**Calculated gap between filled and empty levels and outward shift of the neighbours of point defects in crystals that contain oxygen**

We calculated the gap between filled and empty levels and outward shift of the neighbours of 11 point defects in crystals that contain oxygen with PBEsol as implemented in Quantum ESPRESSO 7.5, and the values are collected in the table.

```
crystal    crystal structure                                             defect  gap between filled and empty levels (eV)  mean outward shift of neighbours (Å)
YAlO3                   Imma                        Y vacancy, cell of 39 atoms                                     0.000                                  0.16
HfWO4                   P2_1          O vacancy (site 4 of 4), cell of 23 atoms                                     0.046                                 -0.05
SiGeO4                  Pnc2                       Si vacancy, cell of 23 atoms                                     0.000                                  0.11
BAsO4                    I-4                        O vacancy, cell of 29 atoms                                     3.067                                  0.42
ScAlBi2O6                 R3         Bi vacancy (site 2 of 2), cell of 29 atoms                                     0.122                                  0.14
AlGa2InO6                 R3                In-on-Al antisite, cell of 40 atoms                                     2.550                                  0.17
LaAlO3                  Imma          O vacancy (site 1 of 2), cell of 39 atoms                                     1.229                                  0.00
MgZn4CdO6                 Cm  Mg-on-Zn antisite (site 3 of 4), cell of 24 atoms                                     0.774                                  0.00
AgAuO                   Cmme                       Ag vacancy, cell of 23 atoms                                     0.000                                 -0.39
Zr3TiO8                I-42m         Zr vacancy (8-fold site), cell of 23 atoms                                     0.000                                  0.21
Ag3PO4                 P-43n                        P vacancy, cell of 31 atoms                                     0.000                                  0.41
```

Of the crystals in the table, the O vacancy in BAsO4 had the largest outward shift of the neighbours (0.42 Å) and the Ag vacancy in AgAuO the smallest outward shift of the neighbours (-0.39 Å). A comparison of the outward shift of the neighbours with the gap between filled and empty levels revealed no systematic connection for these crystals.